The table below summarises the lattice parameter a and density of states near the Fermi level of 6 crystals of space group R-3m. All values were obtained from vdW-DF2 calculations performed in SIESTA.

| crystal | a (Å) | DOS within 0.2 eV of the Fermi level (states/eV per atom) |
|---|---|---|
| TiTaC2 | 3.1820 | 0.33 |
| Hf2CN | 3.3069 | 0.25 |
| TaCu | 2.8468 | 0.81 |
| ZrTaC2 | 3.3013 | 0.27 |
| HfTaC2 | 3.2787 | 0.25 |
| Ti2CN | 3.0949 | 0.39 |

Across the table, the lattice parameter a spans from 2.8468 Å in TaCu up to 3.3069 Å in Hf2CN. The lattice parameter a and the density of states near the Fermi level broadly move in opposite directions: where the former is larger, the latter is usually lower. ZrTaC2 and HfTaC2 run counter to this tendency. The lattice parameter a of ZrTaC2 (3.3013 Å) exceeds that of HfTaC2 (3.2787 Å), whereas the density of states near the Fermi level of ZrTaC2 (0.27 states/eV per atom) is higher than that of HfTaC2 (0.25 states/eV per atom). For TiTaC2 3.1820 Å, ZrTaC2 3.3013 Å, HfTaC2 3.2787 Å, where one element moves down its group while the rest of the composition is unchanged, the lattice parameter a rises at some steps and falls at others.